Listed below are 11 films with (100) faces and their work function and density of states near the Fermi level, each computed in GPAW with PBEsol. The crystal structures used here had previously been relaxed with PBE.

| crystal | crystal structure | film | work function (eV) | DOS within 0.2 eV of the Fermi level (states/eV per atom) |
|---|---|---|---|---|
| Ti2TeO3(100) | – | 9 Å, Te at the surface | 4.603 | 0.43 |
| TiCu(100) | P4/nmm | 6.3 Å | 3.666 | 1.10 |
| AgAu5(100) | – | 14 Å, Au at the surface | 4.984 | 0.28 |
| Pd2SiGe(100) | Pmn2_1 | 5.2 Å | 4.678 | 0.38 |
| WSiGe(100) | Cmmm | 9.3 Å | 4.526 | 0.55 |
| WMoSi4(100) | C2/m | 11.8 Å | 4.509 | 0.43 |
| Sn3Se2O4(100) | – | 7 Å, Se at the surface | 4.721 | 0.19 |
| Mg5In2W7(100) | – | 12 Å, In at the surface | 4.069 | 0.69 |
| LaAl3Cu(100) | I4mm | 6.5 Å | 3.835 | 0.64 |
| ScAuGe(100) | P4/nmm | 9.5 Å | 3.790 | 0.39 |
| HfTiSi2(100) | – | 7 Å, Ti at the surface | 3.834 | 0.61 |

The densities of states near the Fermi level range from 0.19 states/eV per atom for Sn3Se2O4(100) to 1.10 states/eV per atom for TiCu(100). When the crystals are compared in pairs, the one with the higher density of states near the Fermi level usually has the smaller work function.

A counterexample is WSiGe(100), whose density of states near the Fermi level (0.55 states/eV per atom) is higher than that of ScAuGe(100) (0.39 states/eV per atom) but whose work function (4.526 eV) is larger than the value for ScAuGe(100) (3.790 eV). A mean density of states near the Fermi level of 0.71 states/eV per atom is obtained for the 3 crystals that contain titanium, compared with 0.44 states/eV per atom for the others.